Crystals that contain hafnium compared by density, bulk modulus and Young's modulus

The following table gives density, bulk modulus and Young's modulus for each of 13 crystals that contain hafnium, as calculated at the SevenNet-l3i5 level in SevenNet.

| crystal | structure | density (g/cm³) | bulk modulus (GPa) | Young's modulus (GPa) |
|---|---|---|---|---|
| HfTa2C3 | I4/mmm | 13.672 | 286 | 412 |
| ZrHf3C4 | Pm-3m | 11.009 | 237 | 406 |
| Hf5Nb3C8 | P4mm | 10.833 | 260 | 417 |
| HfMo2N3 | P-3m1 | 10.454 | 339 | 266 |
| HfTiRu2N2 | Pm | 10.241 | 234 | 174 |
| HfTiN2 | P-6m2 | 9.933 | 277 | 332 |
| HfNbC2 | P-3m1 | 9.759 | 258 | 352 |
| HfTa4NbSi12 | I222 | 8.241 | 181 | 221 |
| HfTi2CN2 | P-3m1 | 8.188 | 231 | 355 |
| HfGeSn2O8 | P-1 | 7.165 | 190 | 240 |
| HfGe2SnO8 | P-1 | 7.072 | 194 | 260 |
| Mg2HfGeO6 | R3 | 6.051 | 147 | 197 |
| ZrHf4SnO12 | I222 | 4.086 | 62 | 32 |

The bulk modulus and the density tend to rise together: a higher bulk modulus usually comes with a higher density. Not every pair follows the rule. For HfTiN2 the bulk modulus is 277 GPa and for ZrHf3C4 it is 237 GPa, yet the density of HfTiN2 (9.933 g/cm³) is lower than that of ZrHf3C4 (11.009 g/cm³). The comparison of HfNbC2 with HfTiRu2N2 also runs against the tendency. Although the bulk modulus of HfNbC2 is higher (258 GPa against 234 GPa), its density of 9.759 g/cm³ is lower than the 10.241 g/cm³ found for HfTiRu2N2. The density ranges from 4.086 g/cm³ for ZrHf4SnO12 to 13.672 g/cm³ for HfTa2C3. These calculations say nothing about whether all of the crystals can be made, and some of them have so far been described only on paper.